The numbers below are calculated, not measured. They give density of states near the Fermi level and mean nearest-neighbour distance for 16 crystals that contain oxygen, from WC runs in Quantum ESPRESSO.

```
crystal         structure  DOS within 0.2 eV of the Fermi level (states/eV per atom)  mean nearest-neighbour distance (Å)
VO              rock salt                                                       1.15                               2.0675
WO                  Pm-3m                                                       0.79                               2.0587
VO                  Pm-3m                                                       0.59                               1.9403
SrRuO3   cubic perovskite                                                       0.57                               2.1209
RuO2               rutile                                                       0.56                               1.9368
CuO              P4_2/mmc                                                       0.54                               1.9305
AlGaO3   cubic perovskite                                                       0.44                               1.9729
NbCoO4               Cmmm                                                       0.35                               1.9109
TaO                 Pm-3m                                                       0.30                               2.1007
WO2              P4_2/mnm                                                       0.30                               1.9717
SrNbO3   cubic perovskite                                                       0.24                               2.1792
SbO                 Pm-3m                                                       0.23                               2.3171
BaTaO3   cubic perovskite                                                       0.23                               2.2043
Ga2SeO2            I4/mmm                                                       0.19                               2.2042
Cd3SeO2             P-3m1                                                       0.14                               2.4621
La2CuO4            I4/mmm                                                       0.12                               2.1984
```

For density of states near the Fermi level, VO (rock salt) is at the top with 1.15 states/eV per atom. La2CuO4 is at the bottom with 0.12 states/eV per atom. If you sort by mean nearest-neighbour distance, the density of states near the Fermi level mostly drops as you go. A larger mean nearest-neighbour distance tends to mean a lower density of states near the Fermi level. Compare VO (rock salt) with NbCoO4. VO (rock salt) has a larger mean nearest-neighbour distance (2.0675 Å against 1.9109 Å). Its density of states near the Fermi level, though, is higher: 1.15 states/eV per atom against 0.35 states/eV per atom.